### Table of density and volume per atom for crystals of space group P1

The density and volume per atom of 11 crystals of space group P1 were calculated with PBE in VASP and are tabulated below. The mean atomic mass is not a calculated result but follows from the chemical formula.

```
crystal	density (g/cm³)	mean atomic mass (u)	volume per atom (Å³)
ZrB2	6.07	37.6	10.29
ZrAl2	4.30	48.4	18.67
Si5P13	2.60	30.2	19.31
CaAl4O	2.31	27.3	19.69
Al2GaP3	2.87	36.1	20.86
MgS	2.03	28.2	23.06
PtSeS4	4.49	67.0	24.79
CsH6	1.30	19.9	25.28
Si5Pb11C4	7.95	123.4	25.77
Sn3PbS4	5.54	86.4	25.92
KTmI4	4.18	119.3	47.42
```

A higher mean atomic mass tends to go with a higher density. KTmI4 departs from this: its mean atomic mass is higher than that of ZrB2 (119.3 u against 37.6 u), yet its density is lower (4.18 g/cm³ against 6.07 g/cm³). The lower density of KTmI4 compared with ZrB2 comes from its larger volume per atom, 47.42 Å³ against 10.29 Å³, which outweighs the greater mass of its atoms. Of the crystals listed, Si5Pb11C4 has the highest density (7.95 g/cm³) and CsH6 the lowest density (1.30 g/cm³).